We ran PBE+D3(BJ) calculations in the unnamed code for 9 crystals of space group P-3m1. The table shows the resulting shortest interatomic distance and band gap. The column with mean atomic mass needs no calculation. The formula fixes it.

| crystal | shortest distance (Å) | mean atomic mass (u) | band gap (eV) |
|---|---|---|---|
| Ta2N | 2.167 | 125.3 | 0.0 |
| PtTe2 | 2.706 | 150.1 | 0.0 |
| Li2O | 1.889 | 10.0 | 2.6 |
| BaH2 | 2.500 | 46.4 | 0.7 |
| Tl2S | 3.024 | 146.9 | 0.4 |
| W2C | 2.117 | 126.6 | 0.0 |
| GeSb4Te7 | 2.968 | 121.1 | 0.1 |
| Na2S | 2.715 | 26.0 | 1.3 |
| BiTe | 3.059 | 168.3 | 0.1 |

For the 3 crystals that contain tellurium, the band gap averages 0.1 eV. The remaining crystals average 0.8 eV. The mean atomic mass and the band gap mostly run against each other: a higher mean atomic mass usually means a smaller band gap. BiTe is an exception. Its mean atomic mass is higher than that of Ta2N (168.3 u against 125.3 u), but its band gap is larger (0.1 eV against 0.0 eV).